### Results for point defects in crystals that contain nitrogen: defect formation energy, maximum shift of a host atom and outward shift of the neighbours

For this part of the work we calculated the defect formation energy, maximum shift of a host atom and outward shift of the neighbours of 12 point defects in crystals that contain nitrogen, using PET-OMat-S as implemented in UPET 0.3.1, and the results are collected in the table below.

```
crystal     crystal structure                                                                 defect  defect formation energy (eV)  max. shift of a host atom (Å)  mean outward shift of neighbours (Å)
AlBN2                     R3m                              N vacancy (next to 1 B), cell of 27 atoms                         3.437                           0.29                                  0.29
Al3Ga2InN6                 Cm                             Ga vacancy (site 1 of 2), cell of 23 atoms                         6.956                           0.23                                  0.21
HfSi2N4                   R3m                             N vacancy (next to 3 Si), cell of 27 atoms                         3.480                           0.21                                  0.05
Sc5InN6                  P2/m                             Sc vacancy (site 1 of 3), cell of 23 atoms                         9.141                           0.14                                  0.14
YSc2InN4                I-4m2                                            Y vacancy, cell of 31 atoms                         8.540                           0.12                                  0.08
HfTiN2                 P4/mmm                                           Hf vacancy, cell of 31 atoms                         3.108                           0.12                                  0.03
ScAlN2                   C2/m  Sc vacancy, +1% biaxial strain in the (11-20) plane, cell of 35 atoms                         8.258                           0.11                                  0.10
YSc3AlN5                   Cm                       Y-on-Sc antisite (site 1 of 3), cell of 30 atoms                         0.910                           0.07                                  0.06
Sc4InN5                  R-3m                      In-on-Sc antisite (site 2 of 2), cell of 30 atoms                         4.650                           0.07                                  0.07
Y2Sc3InN6                  Cm                       In-on-Y antisite (site 1 of 2), cell of 24 atoms                         4.096                           0.07                                  0.00
Hf4C3N                   R-3m                        N-on-C antisite (site 1 of 2), cell of 32 atoms                        −1.734                           0.03                                  0.01
WMoN2                    Imm2                       W-on-Mo antisite (site 2 of 2), cell of 24 atoms                         0.400                           0.02                                 −0.02
```

As the maximum shift of a host atom becomes larger, the outward shift of the neighbours generally becomes larger as well, though a few crystals may depart from this pattern. Against this trend, the N vacancy in HfSi2N4 combines a larger maximum shift of a host atom than the Sc vacancy in ScAlN2 (0.21 Å versus 0.11 Å) with an outward shift of the neighbours that is smaller (0.05 Å versus 0.10 Å). A further exception appears in the comparison of the Hf vacancy in HfTiN2 with the In-on-Sc antisite in Sc4InN5, where the larger maximum shift of a host atom belongs to the Hf vacancy in HfTiN2 (0.12 Å as opposed to 0.07 Å) even though the outward shift of the neighbours of the Hf vacancy in HfTiN2, 0.03 Å, is smaller than that of the In-on-Sc antisite in Sc4InN5, 0.07 Å.